Calculations with PET-OMAD-S in UPET give the change in volume per atom, distance to the site's neighbours and substitution energy shown here. The set holds 18 zinc-doped crystals that contain nitrogen.

\begin{tabular}{lrrrrr}
\hline
crystal & crystal structure & defect & change in volume (\%) & mean distance to neighbours (Å) & substitution energy (eV) \\
\hline
Zr2InN & P6\_3/mmc & Zn-doped, cell of 32 atoms & -0.861 & 3.1512 & 0.571 \\
Ti2AlN & P6\_3/mmc & Zn-doped, cell of 32 atoms & -0.125 & 2.8862 & 0.559 \\
AlGa2As2N & Imm2 & Zn-doped, cell of 30 atoms & -0.189 & 2.3631 & 0.551 \\
Sc3InN4 & R-3m & Zn-doped, cell of 32 atoms & -1.181 & 2.2846 & 0.426 \\
Sc2Al2InN5 & R3m & Zn-doped, cell of 40 atoms & -1.130 & 2.2604 & 0.114 \\
Sc4Al2GaInN8 & P2/m & Zn-doped, cell of 32 atoms & 1.853 & 2.2421 & 3.061 \\
Sc3Ga2InN6 & Cm & Zn-doped, cell of 24 atoms & 0.386 & 2.2209 & 1.331 \\
AlGaPN & Pmm2 & Zn-doped, cell of 32 atoms & -0.360 & 2.1976 & 0.537 \\
Ga6P5N & Cm & Zn-doped, cell of 36 atoms & -0.228 & 2.1031 & 0.303 \\
AlIn3N4 & Pm & Zn-doped, cell of 32 atoms & 0.942 & 2.0805 & 3.366 \\
Al2In4PN5 & Cm & Zn-doped, cell of 24 atoms & 0.378 & 2.0787 & 2.227 \\
Al2Ga4P5N & C2 & Zn-doped, cell of 36 atoms & -0.048 & 2.0686 & 1.399 \\
GaIn3N4 & P-43m & Zn-doped, cell of 32 atoms & 0.400 & 2.0480 & 1.879 \\
Ga4InN5 & R3m & Zn-doped, cell of 30 atoms & 0.255 & 2.0343 & 1.892 \\
GaAlN2 & P3m1 & Zn-doped, cell of 36 atoms & 0.425 & 2.0031 & 1.833 \\
GaAl3N4 & Pm & Zn-doped, cell of 32 atoms & 1.040 & 2.0014 & 3.770 \\
Al2GaInN4 & R3m & Zn-doped, cell of 32 atoms & -1.937 & 1.9938 & 0.184 \\
AlB4PN4 & R3m & Zn-doped, cell of 40 atoms & 1.888 & 1.8021 & 3.259 \\
\hline
\end{tabular}

At the top of the range is Zn-doped GaAl3N4, with the highest substitution energy: 3.770 eV. At the bottom is Zn-doped Sc2Al2InN5, with 0.114 eV. There is a tendency here. Crystals with a larger change in volume per atom mostly show a higher substitution energy too. One exception is Zn-doped GaAlN2 compared with Zn-doped Al2In4PN5. The change in volume per atom of Zn-doped GaAlN2 is larger (0.425 % against 0.378 %). Its substitution energy, 1.833 eV, is still lower than the 2.227 eV of Zn-doped Al2In4PN5.

Neutral defects are considered. Atoms are exchanged with the pure elements when the energies are computed.